Using VASP 6.6.1 with r2SCAN, we computed the formation energy and maximum atomic spin moment of 10 crystals that contain carbon. The results are listed in the table.

```
crystal      structure  formation energy (eV/atom)  max. spin moment of an atom (μB)
CoCO3             R-3c                      -1.421                              2.71
Nb2VCN2           I4mm                      -1.028                              1.87
Ti6VSiC4         P-6m2                      -0.805                              1.61
HfVC              P3m1                      -0.572                              0.53
Mn3AlC           Pm-3m                      -0.212                              3.24
Mg2Fe3Co3C2      P-4m2                       0.075                              2.42
AlFe6SnC2        Fm-3m                       0.092                              2.06
Fe3C              Pnma                       0.127                              2.52
Co3C              Pnma                       0.175                              1.37
Fe4AsC2Cl        P-6m2                       0.226                              2.41
```

Sorting the crystals by formation energy did not bring them into any recognisable order of maximum atomic spin moment. The mean maximum atomic spin moment was 1.34 μB for the 3 crystals that contain vanadium and 2.39 μB for the remaining ones. The maximum atomic spin moment ranged from 0.53 μB for HfVC to 3.24 μB for Mn3AlC.